Effective electron mass and minimum direct gap for crystals that contain sulfur, as calculated

Calculations with PBEsol+D3(BJ) in Quantum ESPRESSO give the effective electron mass and minimum direct gap for the 7 crystals that contain sulfur in the table below. Before these calculations, the structures were relaxed with a different method, PBEsol. We include the mean atomic mass for reference. It comes from the chemical formula, not from the calculations.

```
crystal     structure  electron mass (mₑ)  mean atomic mass (u)  minimum direct gap (eV)
ZnCd3Se2S2       Cmm2                0.09                    78                    0.792
MgCd3Se2S2       Cmm2                0.12                    73                    1.152
BeCd3Se2S2       Cmm2                0.14                    71                    1.262
KLaS2            R-3m                0.67                    61                    2.765
Mg6TeSeS4        P3m1                0.23                    40                    1.113
Mg6ZnS7          R-3m                0.40                    31                    2.219
Mg8SeS7          P3m1                0.25                    31                    2.654
```

The effective electron mass ranges from 0.09 mₑ for ZnCd3Se2S2 up to 0.67 mₑ for KLaS2. If we compare two crystals, the one with the larger effective electron mass will in most cases also have the larger minimum direct gap. Mg6TeSeS4 and MgCd3Se2S2 go against the tendency. Although the effective electron mass of Mg6TeSeS4 is larger (0.23 mₑ versus 0.12 mₑ), its minimum direct gap is smaller than that of MgCd3Se2S2 (1.113 eV versus 1.152 eV). Averaged over the 3 crystals that contain cadmium, the effective electron mass is 0.12 mₑ, compared with 0.39 mₑ for the remaining crystals.